Below are 11 films that contain germanium with their electron affinity, minimum direct gap and ionisation energy. The values were calculated with HSE06@PBE, using GPAW. The structures used here were relaxed beforehand with LDA.

| crystal | crystal structure | film | electron affinity (eV) | minimum direct gap (eV) | ionisation energy (eV) |
|---|---|---|---|---|---|
| Zn2GeS4(101) | I-42m | 4.7 Å | 3.1 | 4.084 | 7.1 |
| SiGe(001) | Pmma | 16.5 Å, H-capped | 3.5 | 1.370 | 4.9 |
| GeSnTe2(010) | Cm | 6.4 Å | 4.0 | 0.769 | 4.6 |
| Si2Ge3Sn(010) | Imm2 | 6.0 Å, H-capped | 2.9 | 1.747 | 4.5 |
| SiGeSnN4(010) | P2_1/m | 4.7 Å | 5.5 | 1.110 | 6.5 |
| SiGe3(11-20) | R3m | 11.8 Å, H-capped | 3.2 | 1.496 | 4.7 |
| SiGe4(100) | C2/m | 5.7 Å, H-capped | 3.0 | 2.469 | 5.4 |
| MgGeN2(100) | Pna2_1 | 13.7 Å | 3.0 | 2.809 | 5.7 |
| ZnGeN2(100) | Pna2_1 | 10.8 Å | 4.0 | 2.381 | 6.4 |
| GeO2(0001) | P3_121 | 5.6 Å | 5.4 | 4.012 | 9.3 |
| Cs2GeCl6(111) | Fm-3m | 5.7 Å | 3.7 | 3.803 | 7.5 |

The ionisation energy ranges from 4.5 eV for Si2Ge3Sn(010) to 9.3 eV for GeO2(0001). In most cases, the crystal with the higher ionisation energy also has the larger minimum direct gap. SiGeSnN4(010) and Si2Ge3Sn(010) go against this. The ionisation energy of SiGeSnN4(010) is higher (6.5 eV against 4.5 eV), but its minimum direct gap is smaller (1.110 eV against 1.747 eV). Averaged over the 5 crystals that contain silicon, the ionisation energy is 5.2 eV, against 6.8 eV for the rest.